A table of Grüneisen parameter and electronic permittivity for crystals that contain lithium

This table gathers 12 crystals that contain lithium and gives the Grüneisen parameter and electronic permittivity of each, as PBEsol predicts them in VASP.

```
crystal              Grüneisen parameter at 300 K  electronic relative permittivity
LiNO3 (R-3c)                                 1.80                               2.7
Na2LiRh3O6 (C2/m)                            1.79                               6.9
LiYSe2 (R-3m)                                1.57                               7.2
LiTaO3 (R3c)                                 1.43                               5.2
K2Li2SeS (Imma)                              1.36                               3.9
NaLi7Se4 (P-43m)                             1.25                               4.3
Li2S (antifluorite)                          1.22                               4.0
Li2SiO3 (Cmc2_1)                             1.04                               2.7
KLiTe (P6_3/mmc)                             1.02                               4.5
LiI (wurtzite)                               0.76                               3.3
LiGaSe2 (I-42d)                              0.69                               6.0
Li2ZnSnS4 (I-42m)                            0.66                               5.3
```

No crystal here has a Grüneisen parameter above that of LiNO3, 1.80, and none falls below that of Li2ZnSnS4, 0.66. The electronic permittivity and the Grüneisen parameter show no clear relation in this table.